**Films with (100) faces: mean nearest-neighbour distance and surface energy**

The table lists the mean nearest-neighbour distance and surface energy of 9 films with (100) faces, which we calculate with MACE-MPA-0 in MACE 0.3.16.

| crystal | crystal structure | film | mean nearest-neighbour distance (Å) | surface energy (J/m²) |
|---|---|---|---|---|
| SrTiO3(100) | I4/mcm | 5.5 Å | 1.98 | 0.79 |
| Al4Ni3Pt(100) | Cmmm | 14.6 Å | 2.49 | 1.93 |
| In3As2N(100) | Imm2 | 6.0 Å | 2.31 | 0.51 |
| La4Se3N2(100) | Pnnm | 7.2 Å | 2.56 | 0.63 |
| ZrHfSi2(100) | P2_1/m | 5.3 Å | 2.62 | 1.86 |
| MoAs2(100) | C2/m | 15.8 Å | 2.58 | 1.38 |
| LaNi2B2C(100) | I4/mmm | 7.5 Å | 1.87 | 1.51 |
| B3P2N(100) | Imm2 | 9.0 Å | 1.69 | 1.12 |
| GaBP2(100) | P-4m2 | 15.8 Å | 2.11 | 0.69 |

ZrHfSi2(100) shows the largest mean nearest-neighbour distance in the table (2.62 Å), while B3P2N(100) shows the smallest (1.69 Å). Across the table, the mean nearest-neighbour distance gives no clear guide to the surface energy. Despite a similar mean nearest-neighbour distance, 2.56 Å for La4Se3N2(100) and 2.58 Å for MoAs2(100), the two differ clearly in the surface energy: 0.63 J/m² against 1.38 J/m².